Calculated values (revPBE, GPAW) of the formation energy and mean nearest-neighbour distance are tabulated for 19 crystals that contain hafnium. Mean atomic masses are taken from the formulas, not from the calculations.

| crystal | structure | formation energy (eV/atom) | mean atomic mass (u) | mean nearest-neighbour distance (Å) |
|---|---|---|---|---|
| Hf2ZnSi | P4/mmm | −0.28 | 112.61 | 2.871 |
| HfTaMo2 | P4/mmm | −0.07 | 137.84 | 2.829 |
| HfWSi | I4mm | −0.20 | 130.14 | 2.719 |
| HfS | WC type | −1.40 | 105.28 | 2.627 |
| Hf3AsPS3 | P-6 | −1.06 | 92.19 | 2.588 |
| Hf3P2S3 | P-62m | −1.07 | 86.70 | 2.578 |
| HfS | wurtzite | −0.93 | 105.28 | 2.495 |
| HfPdRuSi2 | I-4m2 | −0.66 | 88.43 | 2.489 |
| HfPtRuSi2 | I-4m2 | −0.74 | 106.16 | 2.488 |
| HfNiRuSi2 | I-4m2 | −0.69 | 78.88 | 2.456 |
| Hf6AlSiC4 | P-6m2 | −0.85 | 97.84 | 2.389 |
| HfTaC2 | P4/mmm | −0.83 | 95.87 | 2.284 |
| HfO2 | fluorite | −3.20 | 70.16 | 2.217 |
| HfWC | P3m1 | −0.43 | 124.78 | 2.199 |
| HfO2 | rutile | −3.28 | 70.16 | 2.115 |
| BaHfAl2O6 | P4/mmm | −2.59 | 46.58 | 2.027 |
| CaHfAl2O6 | P4/mmm | −2.66 | 36.85 | 1.997 |
| HfCd2SiO6 | Cm | −1.86 | 52.74 | 1.983 |
| HfGeO4 | P-4m2 | −2.10 | 52.52 | 1.969 |

Where the mean atomic mass is higher, the formation energy is mostly higher too. Against the tendency, the formation energy of HfS (WC type) is lower than that of HfNiRuSi2 (−1.40 eV/atom against −0.69 eV/atom), although HfS (WC type) has the higher mean atomic mass (105.28 u against 78.88 u). HfTaMo2 has the highest formation energy (−0.07 eV/atom) and HfO2 (rutile) the lowest formation energy (−3.28 eV/atom). A mean formation energy of −2.62 eV/atom is found for the 6 crystals that contain oxygen, against −0.71 eV/atom for the rest. HfNiRuSi2 −0.69 eV/atom, HfPdRuSi2 −0.66 eV/atom, HfPtRuSi2 −0.74 eV/atom: one element moves down its group, and the formation energy goes up at some steps and down at others.